### Calculated mean nearest-neighbour distance and band gap of crystals that contain gallium

The table below lists the mean nearest-neighbour distance and band gap of 11 crystals that contain gallium, calculated with rSCAN in GPAW. Keep in mind that the mean atomic mass comes from the formula alone, not from the calculations.

```
crystal      structure  mean nearest-neighbour distance (Å)  mean atomic mass (u)  band gap (eV)
Sc6Ga2O          Fm-3m                                2.377                    47           0.00
GaGe       zinc blende                                2.480                    71           0.00
GaIr         CsCl type                                2.620                   131           0.00
TaGa              Cmmm                                2.755                   125           0.00
GaAuS2           I-42d                                2.357                    83           0.34
Ga4Sb2AsP         P3m1                                2.498                    79           0.00
GaN        zinc blende                                1.965                    42           2.15
Ga3InN4          P-43m                                1.998                    48           1.39
GaIn2As3         I-4m2                                2.561                    87           0.18
LiGaS2           I-42d                                2.326                    35           3.54
AlGaSe2         I4/mcm                                2.574                    64           0.30
```

As a rule, the mean nearest-neighbour distance tends to be smaller where the band gap is larger. Compare AlGaSe2 and Sc6Ga2O: AlGaSe2 has a larger band gap, 0.30 eV against 0.00 eV, and still its mean nearest-neighbour distance of 2.574 Å is larger than the 2.377 Å of Sc6Ga2O.